**Computed Fermi velocity, mean nearest-neighbour distance, maximum atomic spin moment and density for crystals that contain oxygen**

The table lists Fermi velocity, mean nearest-neighbour distance, maximum atomic spin moment and density for 11 crystals that contain oxygen, calculated with PBEsol in VASP 6.6.1.

| crystal | structure | mean Fermi velocity (×10⁵ m/s) | mean nearest-neighbour distance (Å) | max. spin moment of an atom (μB) | density (g/cm³) |
|---|---|---|---|---|---|
| CaCoO2 | P4/mmm | 2.780 | 2.016 | 1.52 | 4.9 |
| MgCoO2 | P4/mmm | 2.634 | 1.957 | 1.36 | 5.0 |
| VCuSeO | Pmm2 | 2.877 | 2.043 | 1.66 | 6.0 |
| RbCeSeO | Pmm2 | 0.423 | 2.545 | 0.85 | 4.4 |
| NiAgO2 | R-3m | 2.491 | 1.969 | 0.59 | 7.4 |
| Ni2SeO | P4/mmm | 4.479 | 2.271 | 0.43 | 7.3 |
| MnAgO2 | R-3m | 2.675 | 1.998 | 2.25 | 7.2 |
| ZnCoTeO | P3m1 | 2.938 | 2.098 | 2.16 | 6.5 |
| KVO2 | P4/mmm | 1.852 | 2.238 | 2.06 | 4.1 |
| CaCrO2 | P4/mmm | 2.289 | 2.059 | 2.45 | 4.4 |
| KVSO | Pmm2 | 2.451 | 2.159 | 1.77 | 2.8 |

Fermi velocity is highest for Ni2SeO, at 4.479 ×10⁵ m/s, and lowest for RbCeSeO, at 0.423 ×10⁵ m/s. As a rule, the density is higher in crystals whose Fermi velocity is higher. Compare VCuSeO and NiAgO2: Fermi velocity is 2.877 ×10⁵ m/s and 2.491 ×10⁵ m/s, density is 6.0 g/cm³ and 7.4 g/cm³. So VCuSeO has the higher Fermi velocity but the lower density.